Using PET-OMAD-S as implemented in UPET 0.3.1, we obtain the lattice parameter a, elastic constant C12 and elastic constant C11 of 18 crystals with the fluorite structure, shown in the table. We take the mean atomic mass from the formula, so it does not depend on the calculations.

```
crystal  a (Å)  mean atomic mass (u)  C12 (GPa)  C11 (GPa)
CaH2     5.348                 14.03       23.1         92
ScH2     4.724                 15.66       66.2        155
VH2      4.162                 17.65      147.2        206
CaF2     5.419                 26.02       41.7        165
SrH2     5.785                 29.88       22.7         64
TiAl2    6.149                 33.94       61.0         81
CaCl2    6.622                 36.99       18.0         92
NiSi2    5.394                 38.29      125.3        216
CoSi2    5.313                 38.37      152.5        278
BaH2     6.238                 46.45       20.7         52
ZrS2     6.174                 51.78       69.6        195
PdGe2    5.977                 83.89       98.1        124
PbCl2    6.925                 92.70       29.1         70
GeSn2    6.853                103.35       49.7         53
SrI2     7.902                113.81        8.1         51
IrSn2    6.337                143.21       92.6        174
PtSn2    6.449                144.17       77.7        123
AuSn2    6.678                144.80       55.6         83
```

- In most cases, the crystal with the higher mean atomic mass also has the larger lattice parameter a.
- The tendency does not hold for PdGe2 and CaCl2. With a mean atomic mass of 83.89 u, PdGe2 exceeds CaCl2 (36.99 u) in this respect, but its lattice parameter a of 5.977 Å is smaller than that of CaCl2, which is 6.622 Å.
- The lattice parameter a ranges from 4.162 Å for VH2 to 7.902 Å for SrI2.
- Moving one element down its group gives the series CaH2 5.348 Å, SrH2 5.785 Å, BaH2 6.238 Å, and the lattice parameter a grows at each step.